So far I have finished 10 films with (110) faces that contain chlorine. The table shows their band gap and electron affinity, all calculated with HSE06@PBE in GPAW 26.7.0. I did not relax the structures in this step. They come from an earlier relaxation with PBE.

```
crystal         crystal structure                     film  band gap (eV)  electron affinity (eV)
CsRbPtCl6(110)              F-43m                   14.7 Å           3.31                   4.603
CsKSnCl6(110)               F-43m                    7.4 Å           4.07                   4.133
NaAgCl2(110)                    –   8 Å, Ag at the surface           3.73                   4.034
BaPbCl4(110)                    –  10 Å, Pb at the surface           4.81                   2.990
CsTlICl(110)                 P4mm                   14.1 Å           3.71                   1.819
Li2BrCl(110)               P4/mmm                   10.7 Å           6.48                   1.316
K2BrCl(110)                P4/mmm                    9.8 Å           5.72                   1.291
BaCl2(110)                      –  10 Å, Ba at the surface           6.03                   1.203
KCl(110)                CsCl type                   10.9 Å           5.44                   1.137
RbKCl2(110)                P4/mmm                    9.8 Å           5.98                   1.098
```

- On the whole, a smaller band gap is mostly found in the crystals whose electron affinity is larger.
- The trend fails for Li2BrCl(110) and KCl(110). Li2BrCl(110) leads in electron affinity, 1.316 eV to 1.137 eV, and yet its band gap of 6.48 eV is larger than the 5.44 eV of KCl(110).
- Li2BrCl(110) comes out with the largest band gap in the table, 6.48 eV, while the smallest band gap, 3.31 eV, belongs to CsRbPtCl6(110).
- The mean band gap differs between the two groups, at 3.70 eV for the 3 crystals that contain caesium and 5.46 eV for all others.